### Lattice parameter a and shear modulus across crystals of space group Pmmm that contain platinum

We calculate the lattice parameter a and shear modulus of 13 crystals of space group Pmmm that contain platinum with EAM, using LAMMPS, and collect the results below. Calculations of this kind do not show whether all of these crystals can be made, and some of them exist only on paper.

| crystal | a (Å) | shear modulus (GPa) |
|---|---|---|
| Pd5Pt | 2.7412 | 57.27 |
| Co2PdPt | 2.6642 | 66.18 |
| Fe3CoNi5Pt3 | 3.6149 | 54.33 |
| Ni3Pd2Pt3 | 3.7996 | 60.96 |
| Fe2PdPt | 2.6636 | 57.68 |
| Fe3Co3Pt2 | 3.6605 | 41.59 |
| FePd2Pt3 | 2.7117 | 63.85 |
| Fe2Co2Ni2PdPt | 3.6290 | 53.37 |
| FeCoNi2Pd2Pt2 | 3.5819 | 56.24 |
| CoNiCuPt | 3.6322 | 58.59 |
| Fe2NiPt | 2.5602 | 42.87 |
| Al7Pt | 2.8068 | 36.39 |
| Fe4CoNiPt2 | 2.5667 | 41.61 |

Across the table, the shear modulus and the lattice parameter a vary without a clear connection. The 7 crystals that contain nickel have a mean lattice parameter a of 3.3406 Å, the others 2.8747 Å. Ni3Pd2Pt3 has the largest lattice parameter a in the table, at 3.7996 Å, and Fe2NiPt the smallest, at 2.5602 Å.